# Chlorine-doped crystals, substitution energy, distance to the site's neighbours and change in volume per atom

This table holds calculated substitution energy, distance to the site's neighbours and change in volume per atom for 17 chlorine-doped crystals. The method was PBEsol, and the program was VASP.

| crystal | crystal structure | defect | substitution energy (eV) | mean distance to neighbours (Å) | change in volume (%) |
|---|---|---|---|---|---|
| YScO3 | R32 | Cl-doped, cell of 30 atoms | 4.154 | 2.63 | 3.91 |
| ZnSe | Imm2 | Cl-doped, −0.75% biaxial strain in the (110) plane, cell of 32 atoms | 1.267 | 2.56 | 1.08 |
| Cd3HgTe4 | P-43m | Cl-doped, cell of 32 atoms | 0.105 | 2.95 | 0.76 |
| Zr3O | R-3c | Cl-doped, cell of 32 atoms | 4.520 | 2.43 | 2.35 |
| NbMoB4 | Pmmm | Cl-doped, cell of 24 atoms | 6.663 | 2.23 | 6.80 |
| Cs6ZnSnS6 | Cm | Cl-doped, cell of 28 atoms | −0.163 | 2.84 | 0.67 |
| TaNbO5 | Pmc2_1 | Cl-doped, cell of 28 atoms | 2.866 | 2.59 | 4.26 |
| Sn4P3 | R-3m | Cl-doped, cell of 28 atoms | −0.806 | 2.96 | 2.27 |
| PbO2 | rutile | Cl-doped, cell of 24 atoms | 0.600 | 2.60 | 4.95 |
| MgSe | wurtzite | Cl-doped, cell of 36 atoms | 1.168 | 2.64 | 0.87 |
| Ag2S | Cmcm | Cl-doped, −2.4% biaxial strain in the (001) plane, cell of 24 atoms | 1.079 | 2.81 | 5.26 |
| Mg6TeSe3S2 | P3m1 | Cl-doped, cell of 48 atoms | 0.995 | 2.65 | 0.34 |
| Cd2SeS | R-3m | Cl-doped, cell of 28 atoms | −0.931 | 2.89 | 1.14 |
| Mg2Zn2SeS3 | P3m1 | Cl-doped, +1.6% biaxial strain in the (0001) plane, cell of 32 atoms | 1.185 | 2.58 | 0.61 |
| BaIr2B2 | I4/mmm | Cl-doped, cell of 25 atoms | 0.095 | 2.71 | 2.85 |
| IrO2 | P4_2/mnm | Cl-doped, cell of 24 atoms | 2.883 | 2.19 | 3.58 |
| CaCu2O3 | Pmmn | Cl-doped, cell of 48 atoms | 2.083 | 2.12 | 2.20 |

Of all entries, Cl-doped NbMoB4 has the highest substitution energy (6.663 eV) and Cl-doped Cd2SeS the lowest (−0.931 eV). A larger distance to the site's neighbours tends to go with a lower substitution energy, with some exceptions. An exception is Cl-doped YScO3. Its distance to the site's neighbours, 2.63 Å, is larger than that of Cl-doped ZnSe, 2.56 Å, but its substitution energy, 4.154 eV, is higher than the 1.267 eV of Cl-doped ZnSe. Cl-doped YScO3 and Cl-doped Mg6TeSe3S2 have nearly the same distance to the site's neighbours, 2.63 Å and 2.65 Å, but clearly different substitution energies, 4.154 eV and 0.995 eV. Averaged over the 6 crystals that contain oxygen, the substitution energy is 2.851 eV, against 0.969 eV for the rest. Neutral defects only. Their energies are for atoms exchanged with the pure elements.